# Results for crystals that contain magnesium: elastic constant C11, shear modulus, mean nearest-neighbour distance and bulk modulus

The table that follows gives calculated values of elastic constant C11, shear modulus, mean nearest-neighbour distance and bulk modulus for 14 crystals that contain magnesium. All calculations were run in LAMMPS with EAM.

| crystal | structure | C11 (GPa) | shear modulus (GPa) | mean nearest-neighbour distance (Å) | bulk modulus (GPa) |
|---|---|---|---|---|---|
| MgPb3 | Cu3Au type | 55.3 | 12.7 | 3.404 | 46.7 |
| MgZr3 | Cu3Au type | 128.1 | 33.0 | 3.170 | 106.7 |
| Mg7Zr | Fm-3m | 67.4 | 22.8 | 3.140 | 52.5 |
| Mg7Ta | Fm-3m | 64.6 | 22.0 | 3.139 | 49.9 |
| Mg7Ti | Fm-3m | 61.2 | 20.5 | 3.132 | 47.4 |
| MgZr2Ti | P4/mmm | 167.6 | 32.8 | 3.034 | 101.8 |
| MgAg3 | Cu3Au type | 96.7 | 21.1 | 2.951 | 84.4 |
| MgAu3 | Cu3Au type | 148.0 | 27.5 | 2.920 | 130.3 |
| Mg3Ag13 | P4mm | 101.6 | 22.4 | 2.913 | 88.5 |
| MgAg2 | cubic Laves | 105.9 | 27.4 | 2.905 | 78.5 |
| Mg3Au8Pd | P-4m2 | 166.3 | 32.0 | 2.801 | 121.3 |
| MgAuPd6 | P4/mmm | 172.9 | 34.6 | 2.766 | 150.9 |
| MgPd2Pt5 | I4/mmm | 290.4 | 54.3 | 2.745 | 235.4 |
| Mg2Cu3Au | R-3m | 135.9 | 32.5 | 2.718 | 102.0 |

Where the bulk modulus is higher, the elastic constant C11 is usually higher too. A comparison of MgZr3 with MgZr2Ti runs the other way. With 106.7 GPa against 101.8 GPa, the bulk modulus of MgZr3 is higher, while its elastic constant C11, 128.1 GPa against 167.6 GPa, is lower.